**Results for crystals of four elements: minimum direct gap, effective hole mass and effective electron mass**

The values in this table come from PBE calculations in GPAW 26.7.0 and cover the minimum direct gap, effective hole mass and effective electron mass of 16 crystals of four elements.

\begin{tabular}{lrrr}
\hline
crystal & minimum direct gap (eV) & hole mass (mₑ) & electron mass (mₑ) \\
\hline
ZrGeSn2O8 (I-4) & 1.98 & 3.11 & 0.27 \\
Li3TaTe4O12 (P1) & 3.13 & 2.36 & 1.62 \\
LuScTa2O8 (P2) & 4.05 & 2.24 & 1.93 \\
KScTi2O6 (I-42m) & 1.99 & 1.09 & 1.34 \\
TaNbH2O6 (R3) & 2.95 & 1.05 & 0.72 \\
Cs2InAuI6 (Pmn2\_1) & 0.34 & 0.99 & 0.39 \\
ZrTiGeO6 (P3m1) & 1.65 & 0.95 & 1.54 \\
Mg2ZrTiS6 (R3) & 1.38 & 0.65 & 1.32 \\
CsAlTeSe (Fmmm) & 2.25 & 0.59 & 0.46 \\
CdPbTeSe (Pmm2) & 1.31 & 0.56 & 0.28 \\
Li4SiGeTe6 (Cm) & 1.05 & 0.41 & 0.53 \\
Be2CdHgSe4 (P3m1) & 0.65 & 0.28 & 0.10 \\
Zn2CdSe2S (I-4m2) & 1.00 & 0.24 & 0.10 \\
Be2HgTe2Se (I-4m2) & 0.73 & 0.22 & 0.11 \\
Li2ZnCdP2 (R3m) & 0.87 & 0.19 & 0.10 \\
Al2Ga3InAs6 (C2) & 0.53 & 0.09 & 0.04 \\
\hline
\end{tabular}

Al2Ga3InAs6 marks the lower end of the effective electron mass values with 0.04 mₑ, and LuScTa2O8 the upper end with 1.93 mₑ. Ranking the crystals by effective electron mass and by minimum direct gap gives broadly similar orders, with a larger effective electron mass usually meaning a larger minimum direct gap. Cs2InAuI6 departs from this tendency: its effective electron mass is larger than that of Zn2CdSe2S (0.39 mₑ against 0.10 mₑ), yet its minimum direct gap is smaller (0.34 eV against 1.00 eV). For the 3 crystals that contain tantalum, the mean effective electron mass comes to 1.42 mₑ. The remaining crystals average 0.51 mₑ.